# Calculated net spin moments per atom of crystals of three elements

This table summarises the net spin moments per atom of 10 crystals of three elements. The values are not measured but were calculated with SCAN in GPAW. Relaxation of the crystal structures was carried out in advance with PBE. It should be kept in mind that the mean atomic mass is determined by the formula, not by the calculations.

| crystal | structure | net moment per atom (μB) | mean atomic mass (u) |
|---|---|---|---|
| NaMnO2 | C2/m | 0.00 | 27.48 |
| CrFeO3 | R3c | 0.00 | 31.17 |
| MnAl4Cu | I422 | 0.23 | 37.74 |
| HfV3O8 | P-4m2 | 0.25 | 38.28 |
| HfVO4 | Cmmm | 0.17 | 48.90 |
| TiAl2Ag | Heusler | 0.42 | 52.43 |
| Fe4AsP | P4mm | 0.00 | 54.88 |
| Co4Ni3Mo | P-4m2 | 0.84 | 63.47 |
| Fe4BiP | P4mm | 0.00 | 77.22 |
| MnHgTe2 | P-4m2 | 0.00 | 127.68 |

The 3 crystals that contain iron have a mean net spin moment per atom of 0.00 μB, compared with 0.27 μB for the remainder. Comparing the net spin moment per atom with the mean atomic mass across the table reveals no consistent pattern.